## Table of electron affinity and band gap: sheets that contain selenium

Each row below is one of 16 sheets that contain selenium, with its electron affinity and band gap as calculated by VASP using optB88-vdW. The structures used here were relaxed beforehand with PBE+D3(BJ).

| crystal | form | electron affinity (eV) | band gap (eV) |
|---|---|---|---|
| HfSn2Se6 | 2 layers | 5.802 | 0.248 |
| GeSnSe4 | single layer | 5.759 | 0.192 |
| SnSeS | 2 layers | 5.590 | 0.755 |
| ZrHf2Se6 | 4 layers | 5.396 | 0.304 |
| ZrHfSe4 | 2 layers | 5.374 | 0.329 |
| InBiSe3 | single layer | 5.315 | 0.623 |
| Bi2Se3 | 2 layers | 5.308 | 0.498 |
| Ta2GaBiSe8 | 2 layers | 5.071 | 0.588 |
| PtSnSe4 | 2 layers | 5.058 | 0.534 |
| InSe | single layer | 4.654 | 1.583 |
| PtSe2 | single layer | 4.608 | 1.303 |
| WMoSe4 | 2 layers | 4.121 | 1.126 |
| WSe2 | 5 layers | 4.110 | 0.971 |
| MoSeS | 2 layers | 3.960 | 0.891 |
| WMoTe2Se2 | single layer | 3.831 | 1.303 |
| WSeS | 2 layers | 3.686 | 1.061 |

Crystals with a larger electron affinity tend to have a smaller band gap, though not in every case. The trend does not hold for SnSeS and Bi2Se3. SnSeS has a larger electron affinity than Bi2Se3 (5.590 eV and 5.308 eV). Its band gap of 0.755 eV is still larger than the 0.498 eV of Bi2Se3. Among the crystals in the table, HfSn2Se6 has the largest electron affinity at 5.802 eV, and WSeS has the smallest at 3.686 eV.